Here are the band gaps of 8 crystals that contain oxygen, as obtained from r2SCAN0 calculations with VASP 6.6.1. Before these calculations, the structures had been relaxed with r2SCAN+D3(BJ). The mean atomic mass follows from the formula alone and was not computed.

```
crystal    structure  mean atomic mass (u)  band gap (eV)
Ge3Bi2O9      P6_3/m                 55.70            5.5
SrTl2O2         R-3m                105.68            3.4
MgSnO2          Imma                 43.75            3.3
BaSrTl4O4       P2/m                110.65            3.0
MgSnO2          Pmm2                 43.75            2.8
H5C9SClO         P-1                 11.57            2.8
H5SeC9ClO        P-1                 14.33            2.7
TeH5C9ClO        P-1                 17.19            2.3
```

There is a tendency for the band gap to be larger where the mean atomic mass is higher. BaSrTl4O4 has a higher mean atomic mass than Ge3Bi2O9 (110.65 u vs. 55.70 u), yet the band gap of BaSrTl4O4 is smaller: 3.0 eV vs. 5.5 eV. Ge3Bi2O9 has the largest band gap in the table at 5.5 eV, and TeH5C9ClO the smallest band gap at 2.3 eV. Split the table into the 3 crystals that contain chlorine and the others: the mean band gap is 2.6 eV for the first group and 3.6 eV for the second.